**Overview of the lattice parameter a and longitudinal speed of sound of crystals with the cubic perovskite structure**

The table below lists the lattice parameter a and longitudinal speed of sound of 11 crystals with the cubic perovskite structure, which I calculated with MACE-MPA-0 in MACE. The mean atomic mass in the table is not a result of the calculations but follows directly from the chemical formula.

| crystal | mean atomic mass (u) | a (Å) | longitudinal speed of sound (km/s) |
|---|---|---|---|
| ZrCdO3 | 50.3 | 4.1540 | 6.1 |
| HfSnO3 | 69.0 | 4.1422 | 5.7 |
| SrTaO3 | 63.3 | 4.0612 | 6.0 |
| GdTiO3 | 50.6 | 3.9167 | 6.6 |
| ScInO3 | 41.6 | 4.0938 | 6.1 |
| CsSnBr3 | 98.3 | 5.8848 | 2.8 |
| SrGeO3 | 41.6 | 3.8538 | 7.3 |
| CsSnCl3 | 71.6 | 5.6263 | 3.3 |
| TaPbO3 | 87.2 | 4.0942 | 5.0 |
| CaSnO3 | 41.4 | 4.0676 | 7.1 |
| YBO3 | 29.5 | 3.5012 | 8.7 |

Looking at the mean atomic masses and longitudinal speeds of sound together, a higher mean atomic mass is mostly accompanied by a lower longitudinal speed of sound. The tendency does not hold for GdTiO3 and ScInO3. The mean atomic mass of GdTiO3 is higher (50.6 u, against 41.6 u for ScInO3). Its longitudinal speed of sound is higher (6.6 km/s, against 6.1 km/s).